**The mean nearest-neighbour distance and formation energy of crystals of space group Immm**

This table brings together 12 crystals of space group Immm and reports their mean nearest-neighbour distance and formation energy, which we compute with PET-OMAD-S in UPET. The formula alone determines the mean atomic mass, so this column is not a calculated result.

| crystal | mean nearest-neighbour distance (Å) | mean atomic mass (u) | formation energy (eV/atom) |
|---|---|---|---|
| NbW2C3 | 2.159 | 83 | -0.082 |
| Ta2GeC | 2.259 | 112 | -0.166 |
| Sc4AlN5 | 2.166 | 28 | -1.892 |
| CdPb2TeSe2 | 2.956 | 135 | -0.437 |
| MgZn2Se3 | 2.634 | 65 | -0.681 |
| AgAu2 | 2.841 | 167 | -0.039 |
| K2Au3 | 2.967 | 134 | -0.242 |
| Ti2SiGe | 2.603 | 49 | -0.575 |
| Ca3Zn4Sb4 | 2.844 | 79 | -0.482 |
| Li9Bi2Sb | 2.834 | 50 | -0.598 |
| ScHf2N3 | 2.235 | 74 | -2.062 |
| BiSbTe3 | 3.060 | 143 | -0.074 |

The mean atomic mass and the formation energy mostly rise together in this table. Compare CdPb2TeSe2 with NbW2C3: the mean atomic mass of CdPb2TeSe2, 135 u, exceeds that of NbW2C3, 83 u, yet the formation energy of CdPb2TeSe2, -0.437 eV/atom, is lower than the -0.082 eV/atom of NbW2C3. Another pair runs against the tendency. Although ScHf2N3 shows the higher mean atomic mass (74 u, compared with 49 u for Ti2SiGe), its formation energy of -2.062 eV/atom is lower than that of Ti2SiGe (-0.575 eV/atom). Of all entries, AgAu2 shows the highest formation energy (-0.039 eV/atom), while ScHf2N3 shows the lowest (-2.062 eV/atom).